Density and volume per atom of crystals of space group P4/mmm

The table lists density and volume per atom for 11 crystals of space group P4/mmm, calculated with CHGNet 0.3.0 in the chgnet package. The mean atomic mass column comes from the formula, not from the calculations.

| crystal | density (g/cm³) | mean atomic mass (u) | volume per atom (Å³) |
|---|---|---|---|
| GaAlN2 | 5.644 | 31.18 | 9.2 |
| Sr2MnSnO6 | 5.724 | 44.49 | 12.9 |
| La2ScAlO6 | 6.027 | 44.58 | 12.3 |
| La3Al2FeO9 | 6.468 | 44.70 | 11.5 |
| CsGaTc2O6 | 6.037 | 49.26 | 13.6 |
| NaInO | 4.808 | 51.27 | 17.7 |
| MnNi | 7.612 | 56.82 | 12.4 |
| CuSnPF | 5.310 | 58.06 | 18.2 |
| Ba2NbBiO6 | 6.787 | 67.25 | 16.5 |
| BaPd2P2 | 6.309 | 82.42 | 21.7 |
| TiMo5 | 9.208 | 87.94 | 15.9 |

The largest volume per atom belongs to BaPd2P2 (21.7 Å³), the smallest volume per atom to GaAlN2 (9.2 Å³). Volume per atom tends to be larger where mean atomic mass is higher. One exception: the mean atomic mass of TiMo5 is higher than that of CuSnPF, 87.94 u against 58.06 u, yet its volume per atom, 15.9 Å³, is smaller than 18.2 Å³. Mean volume per atom: 11.0 Å³ for the 3 crystals that contain aluminium, 16.1 Å³ for the others.